We calculated the formation energy, volume per atom and density of 9 crystals that contain copper with PET-OMAD-S, using UPET, and list them in the table.

| crystal | structure | formation energy (eV/atom) | volume per atom (Å³) | density (g/cm³) |
|---|---|---|---|---|
| Cu3As | P6_3/mmc | 0.116 | 13.5 | 8.164 |
| CuAg2Sb | Pmn2_1 | 0.085 | 17.3 | 9.625 |
| Cu3Rh | Cu3Au type | 0.063 | 12.0 | 10.196 |
| CuAsSe2 | P-4m2 | 0.020 | 22.3 | 5.528 |
| Cu2SnPbTe4 | I-4 | −0.048 | 32.0 | 6.243 |
| Cu2Pt | CdI2 type | −0.094 | 12.8 | 13.904 |
| Cu2AuCl3 | P-3m1 | −0.114 | 16.9 | 7.063 |
| Cu2BiSbS4 | Pmn2_1 | −0.312 | 20.6 | 5.915 |
| Cu2Cl3 | R-3c | −0.495 | 17.4 | 4.457 |

Crystals with a higher density tend to have a smaller volume per atom. One exception is Cu2SnPbTe4, which has a higher density than Cu2Cl3 (6.243 g/cm³ against 4.457 g/cm³) but a larger volume per atom (32.0 Å³ against 17.4 Å³). Although Cu2SnPbTe4 has the larger volume per atom, it is the denser of the two, because its atoms are heavier on average: 120.43 u against 46.69 u for Cu2Cl3. Since density is the mean atomic mass divided by the volume per atom, this heavier mass is what outweighs the extra room. The density ranges from 4.457 g/cm³ for Cu2Cl3 up to 13.904 g/cm³ for Cu2Pt.